**Calculated density and volume per atom of crystals that contain silicon**

For 8 crystals that contain silicon, the density and volume per atom were computed at the r2SCAN level with VASP. The results are collected in the table.

| crystal | structure | density (g/cm³) | volume per atom (Å³) |
|---|---|---|---|
| SiAs2O7 | P6_3/m | 3.738 | 12.88 |
| Co2Si3Ge | Pn-3m | 5.867 | 12.96 |
| HfSiC2 | P3m1 | 7.317 | 13.08 |
| TaW3Si8 | Cmmm | 9.681 | 13.68 |
| PdPt3SiGe3 | I4mm | 12.474 | 15.60 |
| HfTiSi2 | R-3m | 6.615 | 17.73 |
| YTaSiGe | Pc | 8.374 | 18.37 |
| Ca4SiGe7 | R3m | 4.065 | 23.72 |

No systematic connection is found between the volume per atom and the density of the crystals listed. The mean atomic mass, in u, divided by the volume per atom, in Å³, gives the density once the quotient is multiplied by 1.6605. The result is then in g/cm³.